The table lists 12 films that contain sodium with their surface energy and mean nearest-neighbour distance, all calculated with SevenNet-0 in SevenNet.

| crystal | crystal structure | film | surface energy (J/m²) | mean nearest-neighbour distance (Å) |
|---|---|---|---|---|
| Na2ZnGeO4(110) | C222_1 | 10.9 Å | 0.4 | 1.912 |
| NaNiO2(100) | C2/m | 10.1 Å | 1.0 | 2.002 |
| NaTiO2(11-20) | R-3m | 4.5 Å | 0.9 | 2.059 |
| NaTaN2(11-20) | R-3m | 9.3 Å | 1.3 | 2.097 |
| NaBiO3(11-20) | R-3 | 8.4 Å | 0.8 | 2.147 |
| NaLuO2(001) | I4_1/amd | 10.1 Å | 0.8 | 2.205 |
| Na2ClF(110) | P4/mmm | 13.3 Å | 0.1 | 2.504 |
| NaCrSe2(11-20) | R-3m | 7.6 Å | 0.5 | 2.565 |
| NaAs(100) | P2_12_12_1 | 5.9 Å | 0.3 | 2.703 |
| NaBiSeS(100) | Pmn2_1 | 4.2 Å | 0.2 | 2.758 |
| Na2CdFeAs2(001) | P-4m2 | 7.2 Å | 0.2 | 2.851 |
| KNaSe(110) | half-Heusler | 7.7 Å | 0.2 | 3.062 |

Crystals with a higher surface energy mostly have a smaller mean nearest-neighbour distance, though not in every case. NaTaN2(11-20) and Na2ZnGeO4(110) go the other way. Although the surface energy of NaTaN2(11-20) is higher (1.3 J/m² versus 0.4 J/m²), its mean nearest-neighbour distance of 2.097 Å is larger than the 1.912 Å found for Na2ZnGeO4(110). Taking only the 5 crystals that contain oxygen, the mean surface energy comes to 0.8 J/m², against 0.4 J/m² for the remaining ones.